The lattice parameter a and band gap reported here for 10 crystals of space group I4/mcm that contain hydrogen are calculated values. They were obtained with VASP 6.6.1, using PBEsol.

```
crystal  a (Å)  band gap (eV)
Th2InH4   7.67          0.000
Th2AlH4   7.55          0.000
K3CdH5    7.52          3.349
Th2GaH4   7.46          0.000
K3ZnH5    7.39          3.512
KHBr2     7.27          4.397
KHCl2     6.85          5.455
CsHF2     6.10          6.569
KHF2      5.62          7.069
LiHF2     4.86          7.960
```

In general, a larger band gap is accompanied by a smaller lattice parameter a. One deviation from the trend is found when K3CdH5 is compared with Th2GaH4: with a larger band gap (3.349 eV against 0.000 eV), K3CdH5 nevertheless has a lattice parameter a that is larger (7.52 Å against 7.46 Å). A mean band gap of 0.000 eV is obtained for the 3 crystals that contain thorium, compared with 5.473 eV for the rest.